**Calculated Poisson's ratio and mean nearest-neighbour distance of crystals that contain gallium**

Consider the following 19 crystals that contain gallium. Their Poisson's ratio and mean nearest-neighbour distance were calculated using VASP at the r2SCAN level, and the results are given in the table. The mean atomic mass column is obtained from the formula alone, not from the computed results.

| crystal | Poisson's ratio | mean nearest-neighbour distance (Å) | mean atomic mass (u) |
|---|---|---|---|
| GaAuTe2 (I-42d) | 0.3244 | 2.67 | 130.47 |
| GaInHgTe4 (I-4) | 0.2735 | 2.70 | 127.93 |
| Al3GaOs2 (C2) | 0.2522 | 2.58 | 88.52 |
| GaAgHg2S4 (I-42m) | 0.3751 | 2.39 | 88.38 |
| GaIn2As3 (P3m1) | 0.2760 | 2.55 | 87.35 |
| GaInAs2 (R3m) | 0.2628 | 2.50 | 83.60 |
| Al2GaSb3 (P3m1) | 0.2509 | 2.67 | 81.49 |
| Al3GaSb3As (Pm) | 0.2553 | 2.57 | 73.86 |
| Al2GaSbAs2 (P3m1) | 0.2471 | 2.49 | 65.88 |
| GaBiO3 (cubic perovskite) | 0.2745 | 2.09 | 65.34 |
| ScGa3 (Cu3Au type) | 0.2760 | 2.88 | 63.53 |
| Ga4SbP3 (Amm2) | 0.2337 | 2.40 | 61.70 |
| Ga2InP3 (I-4m2) | 0.2571 | 2.40 | 57.86 |
| GaAl3As4 (Pm) | 0.2531 | 2.45 | 56.29 |
| Ga4AsP3 (Pm) | 0.2315 | 2.37 | 55.84 |
| GaInN2 (P3m1) | 0.3013 | 2.00 | 53.14 |
| AlGaPN (Pmn2_1) | 0.2665 | 2.02 | 35.42 |
| Sc3GaN4 (C2/m) | 0.2372 | 2.17 | 32.58 |
| Mg2Al3GaO8 (R-3m) | 0.2808 | 1.93 | 23.38 |

No crystal in the table exceeds the Poisson's ratio of GaAgHg2S4, which is 0.3751, and none falls below that of Ga4AsP3, which is 0.2315. In this table there is no clear relation between the mean atomic mass and the Poisson's ratio.